# Comparison of point defects in crystals that contain zinc by gap between filled and empty levels and defect formation energy

For 19 point defects in crystals that contain zinc, the table gives the gap between filled and empty levels and defect formation energy. These are calculated values, obtained with r2SCAN in VASP.

```
crystal	crystal structure	defect	gap between filled and empty levels (eV)	defect formation energy (eV)
Zn2HgSeS2	P3m1	Zn-on-Hg antisite (next to 1 S and 3 Se), cell of 36 atoms	0.551	-1.6
Mg3ZnS3O	Amm2	Mg-on-Zn antisite, cell of 32 atoms	2.851	-1.1
Zn2TeS	R3m	S-on-Te antisite, cell of 28 atoms	1.005	-1.0
Zn3Te2Se	P3m1	Se-on-Te antisite (site 1 of 2), cell of 24 atoms	1.122	-0.5
Zn2CdTe3	P3m1	Zn-on-Cd antisite, cell of 24 atoms	1.383	-0.1
ZnCd3Te4	P-43m	Cd-on-Zn antisite, cell of 32 atoms	1.278	0.0
K4ZnAsP	R3m	P-on-As antisite, cell of 28 atoms	1.230	0.2
CdZnS2	P-4m2	Cd-on-Zn antisite, cell of 32 atoms	1.913	0.4
Zn2TeSe	R3m	Te-on-Se antisite, cell of 28 atoms	1.209	0.5
ZnCd3Te2Se2	P3m1	Te-on-Se antisite (next to 3 Cd and 1 Zn), cell of 32 atoms	0.562	0.5
Zn3Hg3Te2Se3S	P31m	Hg-on-Zn antisite, cell of 36 atoms	0.305	1.1
KZn4As3	P4/mmm	Zn-on-As antisite (8-fold site), cell of 32 atoms	0.000	1.3
ZnGeSb2	I-42d	Sb vacancy, cell of 31 atoms	0.000	1.8
RbZn4As3	P4/mmm	As interstitial, cell of 33 atoms	0.000	1.9
ZnGa2S4	I-4	S interstitial, cell of 36 atoms	2.320	2.1
ZnCd3S4	P-43m	Cd interstitial, cell of 33 atoms	1.129	2.8
Zn4SeS3	P-43m	S vacancy, cell of 31 atoms	2.126	4.2
ZnCO3	R-3c	C interstitial, cell of 41 atoms	2.373	5.0
MgZnO2	Cm	O vacancy (site 5 of 8), cell of 31 atoms	1.979	5.3
```

At 5.3 eV, the O vacancy in MgZnO2 tops the table in defect formation energy, while the Zn-on-Hg antisite in Zn2HgSeS2 sits at the bottom with -1.6 eV. There is no clear trend linking the defect formation energy to the gap between filled and empty levels in this set. Only neutral defects are considered, and the energies assume atoms are exchanged with the pure elements.